I calculated the degree of spin polarisation near the Fermi level and density of states near the Fermi level of 18 crystals of three elements with PBE, running SIESTA 5.4.2, and set out the values in the table below.

| crystal | structure | degree of spin polarisation (%) | DOS within 0.2 eV of the Fermi level (states/eV per atom) |
|---|---|---|---|
| RbVO2 | P4/mmm | 100.0 | 0.90 |
| Mg2CrO4 | I4/mmm | 98.0 | 0.44 |
| NbMn2Al | Heusler | 97.6 | 0.76 |
| TiVO4 | I-4m2 | 96.8 | 0.54 |
| FeCoNi | P3m1 | 68.3 | 0.98 |
| FeCoB2 | P2_1/m | 68.1 | 0.63 |
| Co5CuSn2 | Pmm2 | 66.9 | 1.46 |
| FeCoPd | Pmm2 | 58.7 | 0.70 |
| AlFe3C | Pm-3m | 54.6 | 0.88 |
| MnNi6Pd | P4/mmm | 53.3 | 1.32 |
| MnNi2Pt | Pmm2 | 45.0 | 0.92 |
| Co2Ir2Ru | I4/mmm | 23.2 | 1.14 |
| Ni2CuIr3 | P3m1 | 20.9 | 1.34 |
| MnCu3Sb2 | P4mm | 11.6 | 0.37 |
| VMnN2 | R-3m | 10.8 | 0.66 |
| NbCrN2 | P3m1 | 8.1 | 0.52 |
| MnCrP2 | P-3m1 | 7.7 | 0.62 |
| MnGaNi2 | I4/mmm | 1.1 | 0.47 |

Between density of states near the Fermi level and degree of spin polarisation near the Fermi level the table shows no evident connection. Similar densities of states near the Fermi level do not imply similar degrees of spin polarisation near the Fermi level, as FeCoB2 and MnCrP2 show: 0.63 states/eV per atom and 0.62 states/eV per atom in density of states near the Fermi level, but 68.1 % and 7.7 % in degree of spin polarisation near the Fermi level.